**Table of density of states near the Fermi level and mean nearest-neighbour distance for crystals that contain gold**

Below are calculated density of states near the Fermi level and mean nearest-neighbour distance for 9 crystals that contain gold. The values come from PBE calculations run in CP2K. The column for mean atomic mass is derived from the formula alone.

```
crystal,DOS within 0.2 eV of the Fermi level (states/eV per atom),mean atomic mass (u),mean nearest-neighbour distance (Å)
CuAuP (P4/nmm),0.39,97.2,2.3797
CoAuSi2As2 (R3m),0.63,77.0,2.4565
CuAuAs (P4/nmm),0.37,111.8,2.5130
In2Ni3Au (I4mm),0.71,100.4,2.5583
AuGe2 (fluorite),0.54,114.1,2.7292
AuPt (WC type),0.56,196.0,2.8280
AuPd2 (Immm),1.38,136.6,2.8324
LiAu2Sb2 (I4/mmm),0.30,128.9,2.9659
AuBi2 (P6/mmm),0.49,205.0,3.1788
```

AuBi2 marks the upper end of the mean nearest-neighbour distance range with 3.1788 Å, and CuAuP the lower end with 2.3797 Å. A higher mean atomic mass mostly goes with a larger mean nearest-neighbour distance. Compare AuPt and LiAu2Sb2: mean atomic mass 196.0 u and 128.9 u, mean nearest-neighbour distance 2.8280 Å and 2.9659 Å. Despite the higher mean atomic mass, AuPt has the smaller mean nearest-neighbour distance.